## Calculated densities of states near the Fermi level of crystals of space group R-3m

The table below lists the densities of states near the Fermi level of 10 crystals of space group R-3m, as calculated with PBEsol in FLEUR. The calculations use structures that had previously been relaxed with PBE. The mean atomic mass is not a result of the calculations. It follows directly from the chemical formula.

```
crystal     mean atomic mass (u)  DOS within 0.2 eV of the Fermi level (states/eV per atom)
Fe2Co4SiPb                 72.84                                                       0.65
La2InAgAu4                161.05                                                       0.52
Co2PtRuSi4                 65.79                                                       0.48
Cu3Pd3Sn2                  93.41                                                       0.36
CoRuSi4                    45.39                                                       0.34
Hf3N2                     112.70                                                       0.32
Hf5C2N3                    95.85                                                       0.23
Cd2AsCl                    83.80                                                       0.21
MgAl2As2                   45.62                                                       0.06
ZnSn3S4                    68.72                                                       0.05
```

The highest density of states near the Fermi level in the table belongs to Fe2Co4SiPb, at 0.65 states/eV per atom, and the lowest to ZnSn3S4, at 0.05 states/eV per atom. Ordering the crystals by density of states near the Fermi level does not bring any evident order to their mean atomic mass. The mean density of states near the Fermi level is 0.49 states/eV per atom for the 3 crystals that contain silicon and 0.25 states/eV per atom for the rest of the table.